**Crystals that contain sodium and their elastic constant C12, elastic constant C13, longitudinal speed of sound and minimum optical phonon frequency**

The table lists the elastic constant C12, elastic constant C13, longitudinal speed of sound and minimum optical phonon frequency of 6 crystals that contain sodium, calculated with PET-OMAD-S+D3(BJ) in UPET 0.3.1.

```
crystal     structure  C12 (GPa)  C13 (GPa)  longitudinal speed of sound (km/s)  min. optical phonon at Γ (cm⁻¹)
NaTaSeS         P-6m2      59.23      41.64                                 4.6                               43
NaLiCl2        P4/mmm      26.42      12.93                                 5.2                               85
NaVSeS          P-6m2      48.23      40.36                                 5.7                               57
NaInCd2Se4      I-42m      41.96      41.02                                 3.3                               34
NaAlSi2N4         I-4     124.88     170.97                                 9.4                              245
BaNa2S2         P-3m1      25.12      28.56                                 4.6                              111
```

A higher longitudinal speed of sound is, for most entries, accompanied by a higher minimum optical phonon frequency. One exception concerns NaVSeS and BaNa2S2. The longitudinal speed of sound is higher for NaVSeS (5.7 km/s) than for BaNa2S2 (4.6 km/s), whereas the minimum optical phonon frequency is lower for NaVSeS (57 cm⁻¹) than for BaNa2S2 (111 cm⁻¹).